Surface energy and electron affinity of films with (010) faces

Here we compare 9 films with (010) faces by their surface energy and electron affinity. All values come from calculations with PBEsol in Quantum ESPRESSO 7.5.

\begin{tabular}{lrrrr}
\hline
crystal & crystal structure & film & surface energy (J/m²) & electron affinity (eV) \\
\hline
InBr(010) & Cmcm & 12.1 Å & 0.1 & 3.227 \\
CsSO2F(010) & Pnma & 9.5 Å & 0.2 & 2.285 \\
Na2LiN3O6(010) & Imm2 & 5.1 Å & 0.2 & 2.671 \\
Ge2SnTe2Se(010) & Cm & 4.2 Å & 0.3 & 3.984 \\
SiC(010) & Cm & 5.8 Å & 0.5 & 4.703 \\
TaNbO5(010) & Cm & 7.7 Å & 0.7 & 4.059 \\
Ba2CuO3(010) & Immm & 8.2 Å & 0.7 & 2.455 \\
Mg3NiC4(010) & Immm & 4.3 Å & 0.9 & 3.350 \\
Ti2N2O(010) & Cmc2\_1 & 6.0 Å & 1.4 & 2.659 \\
\hline
\end{tabular}

The data give no clear link between the surface energy and the electron affinity. The lowest surface energy belongs to InBr(010) (0.1 J/m²), the highest surface energy to Ti2N2O(010) (1.4 J/m²). Na2LiN3O6(010) and Ti2N2O(010) have nearly the same electron affinity (2.671 eV and 2.659 eV) but clearly different surface energies (0.2 J/m² and 1.4 J/m²).